Computed formation energy and density for crystals of space group Pm

This table gathers formation energy and density for 9 crystals of space group Pm. All of them came from PW91 calculations run in SIESTA.

| crystal | formation energy (eV/atom) | density (g/cm³) |
|---|---|---|
| Co2Ni2Si3Ge | -0.4158 | 6.521 |
| Cd2Hg2Te3S | -0.3438 | 6.384 |
| KScHfSnO6 | -2.6997 | 5.588 |
| Hf2Te3Se | -0.9800 | 7.212 |
| PtIr3Si2Ge2 | -0.4592 | 12.914 |
| ZnHgSe2O8 | -0.6372 | 5.658 |
| Ni2Pd2SiGe3 | -0.3420 | 7.995 |
| TiNi2IrSi4 | -0.4366 | 7.394 |
| TiTa2WO8 | -2.6233 | 8.669 |

Among these crystals, PtIr3Si2Ge2 had the highest density, at 12.914 g/cm³, and KScHfSnO6 the lowest, at 5.588 g/cm³. Across these crystals, the density and the formation energy appeared to vary independently. For the 3 crystals that contain germanium, the average density was 9.143 g/cm³. The remaining crystals averaged 6.817 g/cm³.